Here we gather the calculated density, maximum zone-centre phonon frequency without LO shift, mean nearest-neighbour distance and minimum optical phonon frequency of 10 crystals that contain nickel. Every value was obtained with SevenNet-0 using SevenNet.

\begin{tabular}{lrrrrr}
\hline
crystal & structure & density (g/cm³) & max. phonon at Γ, no LO shift (cm⁻¹) & mean nearest-neighbour distance (Å) & min. optical phonon at Γ (cm⁻¹) \\
\hline
Co3Ni5Mo4Sn4 & P-43m & 9.53 & 209 & 2.652 & -71.9 \\
MnCoNiPt & Pmm2 & 12.46 & 239 & 2.431 & 94.3 \\
Ni3PtGe4 & Pmc2\_1 & 9.55 & 239 & 2.401 & 46.6 \\
NiCu2Ag & P4mm & 9.29 & 243 & 2.536 & 89.4 \\
Fe2Co3Ni3 & P4mm & 8.73 & 251 & 2.479 & 114.5 \\
MnCo2Ni & Pmm2 & 8.81 & 260 & 2.455 & 116.5 \\
TiNiSi2Ge2 & F222 & 5.88 & 273 & 2.618 & -33.0 \\
CoNiSi4 & P4/mmm & 4.86 & 368 & 2.323 & 103.5 \\
YAlNi4 & P-6m2 & 6.82 & 380 & 2.496 & 55.0 \\
Hf2CoNi3Si4 & C222 & 8.62 & 504 & 2.378 & 35.1 \\
\hline
\end{tabular}

Crystals with a higher maximum zone-centre phonon frequency without LO shift tend to have a lower density, although this is a tendency rather than a strict rule. A counterexample is provided by Hf2CoNi3Si4, whose maximum zone-centre phonon frequency without LO shift of 504 cm⁻¹ is higher than the 273 cm⁻¹ of TiNiSi2Ge2, while its density (8.62 g/cm³) is nevertheless higher than the 5.88 g/cm³ of TiNiSi2Ge2. If we separate out the 3 crystals that contain silicon, their mean density is 6.45 g/cm³, while the others average 9.31 g/cm³.

Where a frequency in the table is negative, it should be read as an imaginary frequency. Such a mode tells us that the structure, as given here, is not stable.